For 19 crystals that contain carbon, we collect here the Young's modulus and elastic constant C11 as calculated with PET-OMat-S using UPET. Unlike the other columns, the mean atomic mass comes from the formula alone rather than from the calculations.

```
crystal	structure	Young's modulus (GPa)	C11 (GPa)	mean atomic mass (u)
TaNbC2	R-3m	432.1	517.3	74.5
Ta4CrC5	R-3m	430.6	515.4	83.6
Hf2NbCN2	I4mm	373.4	453.1	81.7
Hf2Ti2CrC5	R-3m	373.2	429.5	56.5
CrMoC2	P4/mmm	326.3	402.2	43.0
Ti2TaCrC2	P6_3/mmc	281.2	401.8	58.8
TiAlMoC	P-3m1	274.5	294.9	45.7
TiSi4C5	P3m1	272.1	408.2	22.0
Zr3Al2W3C4	P3m1	268.6	302.9	77.3
TiAl2W3C2	P3m1	255.9	299.3	84.7
Cr3Al4C6	R-3m	247.2	319.6	25.8
TaSi2C3	I-4m2	200.8	367.6	45.5
Ti4Sn2CN	P-3m1	196.1	216.3	56.9
TiSi2C3	I-4m2	187.3	380.3	23.3
TiMoC	I-4m2	181.8	399.3	51.9
Si7C	P-4m2	160.9	187.3	26.1
Y6AlGaC2	P4/mmm	151.3	173.5	65.4
FeNiC2O6	R-3	142.9	237.6	23.5
TaSi2SnC2	P3m1	112.5	304.6	63.3
```

At one end of the range sits TaNbC2, with a Young's modulus of 432.1 GPa. At the other end is TaSi2SnC2, with 112.5 GPa. There is a general trend for the elastic constant C11 to be higher where the Young's modulus is higher.

TiAlMoC does not fit this tendency: its Young's modulus is higher than that of TiMoC (274.5 GPa against 181.8 GPa), yet its elastic constant C11 is lower (294.9 GPa against 399.3 GPa). The tendency fails for Ti4Sn2CN and TaSi2SnC2 too. Here Ti4Sn2CN is the one with the higher Young's modulus, 196.1 GPa as opposed to 112.5 GPa, while its elastic constant C11 is lower than that of TaSi2SnC2 (216.3 GPa and 304.6 GPa). The 5 crystals that contain chromium have a mean Young's modulus of 331.7 GPa, compared with 229.3 GPa for the rest.